Here we compare band gap, density and volume per atom for 13 crystals that contain silver. The values come from calculations with OFR2, run in VASP. The formula fixes the mean atomic mass. It is not an output of the calculations.

```
crystal              band gap (eV)  density (g/cm³)  volume per atom (Å³)  mean atomic mass (u)
Ta2Ag3 (I4/mmm)               0.00           13.455                 16.92                 137.1
InAg2Au (P4/mmm)              0.00           12.232                 17.90                 131.9
MnAg2Sn (Heusler)             0.00            9.034                 17.89                  97.3
LiTa2AgO6 (R3)                2.33            8.314                 11.44                  57.3
AlGaAg2O4 (P-6m2)             1.05            6.831                 11.44                  47.1
AlGaAg2O4 (P-3m1)             1.14            6.830                 11.44                  47.1
CuAgHgSnTe4 (C2)              0.00            6.656                 31.22                 125.1
AlAgO2 (P6_3/mmc)             1.62            6.319                 10.96                  41.7
TlCd2AgSe4 (I-42m)            0.00            6.233                 28.40                 106.6
In3AgAs2Te2 (P-4m2)           0.00            5.828                 30.54                 107.2
InCd2AgSe4 (I-42m)            0.37            5.692                 27.84                  95.4
ScAgS2 (P3m1)                 1.60            4.420                 20.38                  54.2
AlGaAg2S4 (I-4)               1.61            4.363                 20.96                  55.1
```

The 4 crystals that contain oxygen have a mean band gap of 1.54 eV. The others average 0.40 eV. Look at mean atomic mass and band gap side by side. A higher mean atomic mass usually comes with a smaller band gap.

LiTa2AgO6 goes against this. Its mean atomic mass is higher than that of AlGaAg2O4 (P-6m2), 57.3 u against 47.1 u. Yet its band gap is larger: 2.33 eV against 1.05 eV. AlGaAg2S4 and AlGaAg2O4 (P-3m1) also break the pattern. AlGaAg2S4 has the higher mean atomic mass, 55.1 u against 47.1 u. Yet its band gap is larger: 1.61 eV against 1.14 eV.